### Computed effective hole mass and band gap of crystals of four elements

For 11 crystals of four elements, the table reports the effective hole mass and band gap. These are calculated values: Quantum ESPRESSO was used with PBEsol+U throughout. Before these calculations, all structures were relaxed with a different method, PBEsol. Unlike the other columns, the mean atomic mass was not calculated but taken from the formula of each crystal.

| crystal | structure | hole mass (mₑ) | mean atomic mass (u) | band gap (eV) |
|---|---|---|---|---|
| ZnPbSeS | P3m1 | 0.5 | 96 | 0.6 |
| Cs2CuAuO4 | Amm2 | 2.0 | 74 | 0.9 |
| MgZn2CdO4 | Ima2 | 0.7 | 41 | 1.0 |
| CuTeCN | R3m | 0.3 | 54 | 1.6 |
| CuPb2BrO2 | R-3m | 1.0 | 98 | 1.9 |
| Na3Co3GeO8 | P2/m | 3.1 | 30 | 2.4 |
| CuCSN | R3m | 0.6 | 30 | 2.5 |
| HfTiPb2O6 | Imm2 | 0.5 | 74 | 2.6 |
| Mg2TiSnO6 | R3 | 1.8 | 31 | 3.3 |
| Mg4SiGeO8 | F-43m | 2.1 | 23 | 3.9 |
| Mg4TiSiO8 | F-43m | 2.2 | 22 | 4.9 |

- Looking at the band gap and the mean atomic mass side by side, one tends to fall as the other rises.
- Not every pair follows the trend. CuPb2BrO2, whose band gap is larger than that of Cs2CuAuO4 (1.9 eV versus 0.9 eV), has a mean atomic mass of 98 u, which is higher than the 74 u found for Cs2CuAuO4.
- The band gap ranges from 0.6 eV for ZnPbSeS to 4.9 eV for Mg4TiSiO8.
- The 3 crystals that contain titanium have a mean band gap of 3.6 eV, and the others one of 1.9 eV.